Table of gap between filled and empty levels and maximum atomic spin moment for point defects in crystals that contain fluorine

Calculated values of gap between filled and empty levels and maximum atomic spin moment are given for 19 point defects in crystals that contain fluorine. All calculations were carried out in GPAW at the PBE0@PBE level. The crystal structures used here had previously been relaxed with PBEsol.

| crystal | crystal structure | defect | gap between filled and empty levels (eV) | max. spin moment of an atom (μB) |
|---|---|---|---|---|
| CsHF2 | I4/mcm | H vacancy, cell of 31 atoms | 5.08 | 0.4 |
| LiNbF6 | R-3 | 4.17% O | 4.31 | 0.5 |
| K2PtF6 | P-3m1 | H interstitial, cell of 28 atoms | 3.85 | 0.7 |
| MgF2 | rutile | S-doped, cell of 24 atoms | 3.31 | 0.5 |
| LiF | rock salt | Se-doped, cell of 32 atoms | 2.89 | 0.4 |
| SrF2 | Pnma | S-doped, cell of 24 atoms | 2.71 | 0.4 |
| Tl2SiF6 | Fm-3m | Zn-doped, cell of 36 atoms | 2.66 | 0.4 |
| BaInBO3F2 | P-62c | In vacancy, cell of 47 atoms | 2.41 | 0.4 |
| CaF2 | fluorite | F vacancy, cell of 47 atoms | 2.35 | 0.0 |
| RbKAl2F8 | Cmmm | Ge-doped, cell of 24 atoms | 2.32 | 0.3 |
| Ba2BrClF2 | P4mm | Se-doped, cell of 24 atoms | 2.27 | 0.3 |
| PbF2 | Pnma | 12.5% In | 2.08 | 0.3 |
| LuYF6 | Fm-3m | F vacancy, cell of 31 atoms | 2.00 | 0.1 |
| CaPbF4 | R-3m | In-doped, −1% biaxial strain in the (0001) plane, cell of 24 atoms | 1.97 | 0.3 |
| PbBrF | P4/nmm | S-doped, cell of 24 atoms | 1.93 | 0.4 |
| SnF2 | P4_12_12 | Sb-doped, cell of 24 atoms | 1.91 | 0.3 |
| CsKAs2F12 | P-1 | 25% Si | 1.85 | 0.1 |
| RbKAs2F12 | P-1 | Ge-doped, cell of 32 atoms | 1.56 | 0.1 |
| BaIF | P4/nmm | I vacancy, cell of 23 atoms | 1.46 | 0.0 |

The maximum atomic spin moments roughly follow the gaps between filled and empty levels, with the larger maximum atomic spin moments found mostly among the crystals of larger gap between filled and empty levels. A counterexample is the F vacancy in CaF2, whose gap between filled and empty levels (2.35 eV) is larger than that of Sb-doped SnF2 (1.91 eV) but whose maximum atomic spin moment (0.0 μB) is smaller than the value for Sb-doped SnF2 (0.3 μB). The gaps between filled and empty levels range from 1.46 eV for the I vacancy in BaIF to 5.08 eV for the H vacancy in CsHF2.